The ionisation energy, minimum direct gap and electron affinity given here for 16 films with (100) faces are computed values. They come from PBE0@PBE calculations carried out with GPAW. Structural relaxation was done separately, using PBEsol.

```
crystal          crystal structure                    film  ionisation energy (eV)  minimum direct gap (eV)  electron affinity (eV)
HfO2(100)                   Pca2_1                  10.4 Å                    8.78                      6.7                   2.083
Al3In2As5(100)                Imm2                   4.1 Å                    6.19                      3.1                   3.109
Ga2O3(100)                    C2/m                  17.9 Å                    8.78                      4.7                   4.043
In2TeS(100)                 Pmn2_1                   8.4 Å                    6.05                      2.4                   3.966
BaSrH2Cl2(100)                   –  9 Å, Sr at the surface                    6.73                      6.0                   0.849
AlBN2(100)                  Pmn2_1                   7.1 Å                    6.50                      4.8                   1.666
LaSbO4(100)                   Pbcn                   8.1 Å                    8.37                      5.0                   3.426
GaInTeS(100)                Pmn2_1                   8.2 Å                    6.13                      1.8                   4.504
Li3Al2GaO6(100)               C2/m                  13.0 Å                    6.72                      4.9                   1.818
Li3PS4(100)                  I-42m                   5.5 Å                    6.81                      4.6                   2.199
TeSe5(100)                      C2                  21.0 Å                    6.06                      1.6                   4.603
SiGe(100)                    I-4m2         5.9 Å, H-capped                    5.41                      2.8                   2.634
Cd4HgTe5(100)                  I-4                  10.3 Å                    5.96                      2.4                   3.607
K2PtH4(100)                 I4/mmm                  11.4 Å                    6.32                      4.6                   1.763
LiGaS2(100)                 Pna2_1                   6.5 Å                    7.12                      4.3                   2.790
SnSiO4(100)                 Pmn2_1                   4.4 Å                    8.55                      2.1                   6.469
```

The minimum direct gap of HfO2(100) is the largest in this set, at 6.7 eV. At the other end, TeSe5(100) has a minimum direct gap of 1.6 eV. The minimum direct gap generally decreases with increasing electron affinity. This holds for most, though not necessarily all, of the crystals. The trend does not hold for Ga2O3(100) and SiGe(100). Ga2O3(100) has a larger electron affinity than SiGe(100) (4.043 eV and 2.634 eV). Its minimum direct gap of 4.7 eV is still larger than the 2.8 eV of SiGe(100).